Computed surface energy and density of states near the Fermi level for films with (110) faces

For 9 films with (110) faces, the surface energy and density of states near the Fermi level were calculated in VASP with PBE, and the table collects the results.

```
crystal        crystal structure    film  surface energy (J/m²)  DOS within 0.2 eV of the Fermi level (states/eV per atom)
MoSiGe(110)                 I4mm   7.0 Å                    1.9                                                      0.737
Ta2AlCu(110)                Pmmm   9.3 Å                    2.1                                                      0.829
TiNbSi4(110)                F222   8.4 Å                    2.3                                                      0.473
Al3NiAg2(110)             P4/mmm   6.3 Å                    1.0                                                      0.355
Fe(110)                      bcc  12.0 Å                    2.4                                                      1.087
LiAg2Ge(110)             Heusler  11.4 Å                    0.7                                                      0.218
Mg2ZnAg(110)             Heusler   7.0 Å                    0.8                                                      0.406
CoN(110)             zinc blende   9.0 Å                    1.1                                                      0.627
CoGe(110)              CsCl type  10.4 Å                    0.6                                                      0.592
```

On the whole, the surface energy rose with the density of states near the Fermi level, though not in every case. One exception was CoGe(110): its density of states near the Fermi level was higher than that of Al3NiAg2(110) (0.592 states/eV per atom against 0.355 states/eV per atom), yet its surface energy was lower (0.6 J/m² against 1.0 J/m²). For the crystals that contain silver, 3 in all, the mean density of states near the Fermi level came to 0.326 states/eV per atom. The others averaged 0.724 states/eV per atom.